The table lists the density, mean nearest-neighbour distance and formation energy of 10 crystals of space group R-3m. All values were calculated with r2SCAN in VASP.

\begin{tabular}{lrrr}
\hline
crystal & density (g/cm³) & mean nearest-neighbour distance (Å) & formation energy (eV/atom) \\
\hline
Zr3Hf4N7 & 10.963 & 2.2499 & -2.00 \\
Ti3V2N5 & 5.715 & 2.0867 & -1.66 \\
YScAl2N4 & 4.771 & 2.1599 & -1.61 \\
Ti2Nb3N5 & 7.201 & 2.1527 & -1.50 \\
ScAuS2 & 5.573 & 2.3603 & -1.41 \\
CoPdSi4 & 5.465 & 2.3247 & -0.29 \\
Nb3Sb2 & 8.111 & 2.8729 & -0.28 \\
Al2Cu5Ag & 7.719 & 2.4899 & -0.12 \\
Cu4Pt & 11.910 & 2.5322 & -0.05 \\
GeSb2Se4 & 6.170 & 2.7698 & 0.02 \\
\hline
\end{tabular}

The formation energy spans from -2.00 eV/atom for Zr3Hf4N7 to 0.02 eV/atom for GeSb2Se4. In most cases, where the formation energy is higher, the mean nearest-neighbour distance is larger. Not all pairs follow the trend. Ti2Nb3N5 has a higher formation energy than Zr3Hf4N7 (-1.50 eV/atom vs. -2.00 eV/atom). Its mean nearest-neighbour distance is smaller, though: 2.1527 Å vs. 2.2499 Å. Group 1: the 4 crystals that contain nitrogen, mean formation energy -1.69 eV/atom. Group 2: all others, mean formation energy -0.35 eV/atom.